## Formation energy, density of states near the Fermi level and volume per atom for a set of crystals that contain titanium

Calculations with VASP at the PBEsol level furnish the formation energy, density of states near the Fermi level and volume per atom of the 16 crystals that contain titanium collected in the following table.

| crystal | formation energy (eV/atom) | DOS within 0.2 eV of the Fermi level (states/eV per atom) | volume per atom (Å³) |
|---|---|---|---|
| Ti4Cu3Ir (P4/mmm) | −0.2779 | 1.168 | 14.1 |
| TiNi (P4/nmm) | −0.3190 | 1.173 | 13.1 |
| TiPdSi4 (Amm2) | −0.2802 | 0.601 | 14.2 |
| TiNb2VSi4 (Pmm2) | −0.4385 | 0.489 | 14.7 |
| Hf2Ti2MoN5 (I4mm) | −1.6278 | 0.409 | 10.3 |
| TiTaC (P-3m1) | −0.6115 | 0.877 | 13.2 |
| TiNbMoSi6 (P2) | −0.6420 | 0.335 | 13.8 |
| TiNiSi2 (P4/mmm) | −0.6039 | 0.478 | 12.4 |
| BaSrTiNbO6 (P4mm) | −3.1310 | 0.196 | 12.8 |
| HfTi2Nb2N5 (R-3m) | −1.6585 | 0.353 | 10.2 |
| ZrTi2Nb2N5 (R3m) | −1.6405 | 0.431 | 10.3 |
| RbLaTi2S6 (P4/mmm) | −1.4937 | 0.221 | 21.0 |
| Ti3AuC (Pm-3m) | −0.6897 | 0.495 | 14.1 |
| LuTi5 (P6/mmm) | 0.2512 | 1.753 | 19.2 |
| Zr2HfTiN4 (P2/m) | −1.9405 | 0.377 | 11.1 |
| HfTi (R-3m) | 0.1131 | 1.614 | 19.2 |

There is a general tendency for the density of states near the Fermi level to be higher in those crystals whose formation energy is higher. Compare TiNbMoSi6 with ZrTi2Nb2N5: the formation energy is higher for TiNbMoSi6 (−0.6420 eV/atom, against −1.6405 eV/atom), whereas the density of states near the Fermi level is lower (0.335 states/eV per atom, against 0.431 states/eV per atom). The tendency is also broken by RbLaTi2S6 and Zr2HfTiN4. Of the two, RbLaTi2S6 has the higher formation energy, −1.4937 eV/atom as against −1.9405 eV/atom, while its density of states near the Fermi level (0.221 states/eV per atom) is nonetheless lower than that of Zr2HfTiN4 (0.377 states/eV per atom). At 1.753 states/eV per atom, the density of states near the Fermi level of LuTi5 is the highest in the table, whereas that of BaSrTiNbO6, at 0.196 states/eV per atom, is the lowest. Those crystals that contain niobium, 5 in number, average 0.361 states/eV per atom in density of states near the Fermi level, whereas the rest average 0.833 states/eV per atom.

It should be borne in mind that such calculations say nothing about whether every one of these crystals can be synthesised. Some are purely hypothetical.